Computed volume per atom, Fermi velocity, density of states near the Fermi level and density for a set of crystals that contain tin

The table below lists the volume per atom, Fermi velocity, density of states near the Fermi level and density of 9 crystals that contain tin. All values were calculated with HSE06 in VASP.

| crystal | structure | volume per atom (Å³) | mean Fermi velocity (×10⁵ m/s) | DOS within 0.2 eV of the Fermi level (states/eV per atom) | density (g/cm³) |
|---|---|---|---|---|---|
| TaSn | zinc blende | 30.93 | 4.936 | 0.60 | 8.05 |
| SnTe | CsCl type | 28.84 | 8.520 | 0.55 | 7.09 |
| AuSn | CsCl type | 21.84 | 14.859 | 0.36 | 12.00 |
| Ni3Sn | Cu3Au type | 12.50 | 3.501 | 0.36 | 9.79 |
| SnSb | rock salt | 28.53 | 15.726 | 0.35 | 7.00 |
| GeSn2 | fluorite | 27.72 | 10.718 | 0.35 | 6.19 |
| Pd3Sn | Fm-3m | 16.07 | 11.099 | 0.32 | 11.31 |
| AuSn | NiAs type | 23.03 | 13.108 | 0.29 | 11.38 |
| Cu3Sn | Fm-3m | 14.46 | 15.735 | 0.17 | 8.88 |

In this table, a higher Fermi velocity mostly goes along with a lower density of states near the Fermi level. One exception is AuSn (CsCl type) compared with GeSn2: its Fermi velocity is higher, 14.859 ×10⁵ m/s against 10.718 ×10⁵ m/s, but its density of states near the Fermi level of 0.36 states/eV per atom is higher than the 0.35 states/eV per atom of GeSn2.

Although SnSb and Cu3Sn are close in Fermi velocity (15.726 ×10⁵ m/s and 15.735 ×10⁵ m/s), their density of states near the Fermi level is clearly not the same, at 0.35 states/eV per atom for SnSb and 0.17 states/eV per atom for Cu3Sn. At 0.60 states/eV per atom, the density of states near the Fermi level of TaSn is the highest in this set, while Cu3Sn has the lowest density of states near the Fermi level, 0.17 states/eV per atom.